We calculated the mean nearest-neighbour distance, maximum atomic spin moment and density of 8 crystals that contain iron with PBEsol, using VASP 6.6.1. The results are shown in the table below.

| crystal | structure | mean nearest-neighbour distance (Å) | max. spin moment of an atom (μB) | density (g/cm³) |
|---|---|---|---|---|
| FeNiP | P-62m | 2.2083 | 1.3 | 7.6 |
| FeSi2 | I4/mcm | 2.3843 | 1.0 | 5.2 |
| Al3Fe4Ni | Cmmm | 2.4153 | 0.5 | 6.8 |
| Fe4Ni | I4/mmm | 2.4345 | 2.6 | 8.4 |
| FeCoNiPd | Pm | 2.4424 | 2.7 | 9.8 |
| BaSrFe4P3Br3 | Amm2 | 2.4489 | 2.3 | 5.1 |
| FeAuSe2 | Amm2 | 2.4501 | 2.9 | 7.9 |
| ZrGa2Fe2 | I4/mmm | 2.4889 | 2.1 | 7.7 |

- The maximum atomic spin moment and the density tend to go together here. In most cases, a crystal whose maximum atomic spin moment is larger also has a density that is higher, although there can be exceptions.
- BaSrFe4P3Br3 does not follow this pattern. Its maximum atomic spin moment of 2.3 μB is larger than the 1.3 μB of FeNiP, yet its density, 5.1 g/cm³, is lower than that of FeNiP (7.6 g/cm³).
- The 4 crystals that contain nickel have a mean density of 8.2 g/cm³, while the rest have a mean of 6.5 g/cm³.
- Of all the crystals in the table, FeCoNiPd has the highest density, at 9.8 g/cm³, and BaSrFe4P3Br3 has the lowest density, at 5.1 g/cm³.